Listed here are the gap between filled and empty levels and defect formation energy of 8 point defects in crystals that contain aluminium. Each value was computed with PBE in Quantum ESPRESSO 7.5.

```
crystal    crystal structure                                                                     defect  gap between filled and empty levels (eV)  defect formation energy (eV)
ScAlGaN3                Imm2                                        Ga-on-Al antisite, cell of 30 atoms                                      1.72                          2.22
AlN                 wurtzite                                         Al-on-N antisite, cell of 36 atoms                                      0.12                          8.57
YAl3Ga2N6                 Cm                          Ga-on-Al antisite (site 1 of 3), cell of 36 atoms                                      2.30                          1.88
AlGa2N3               P6_3mc                                           F interstitial, cell of 37 atoms                                      0.00                          0.52
ScAlGa2O6                 R3                                        Al-on-Sc antisite, cell of 40 atoms                                      3.61                          1.41
AlGa2As2P              I-4m2  Al-on-P antisite, +2% biaxial strain in the (001) plane, cell of 30 atoms                                      0.00                          2.39
AlGaPN                   R3m                                                P vacancy, cell of 27 atoms                                      0.00                          1.69
AlGa4InN6               P3m1                          In-on-Ga antisite (site 2 of 4), cell of 36 atoms                                      0.84                          1.38
```

Sorting these crystals by defect formation energy gives no clear order in gap between filled and empty levels.

The defects carry no charge. Atoms are exchanged with the pure elements in the energies given.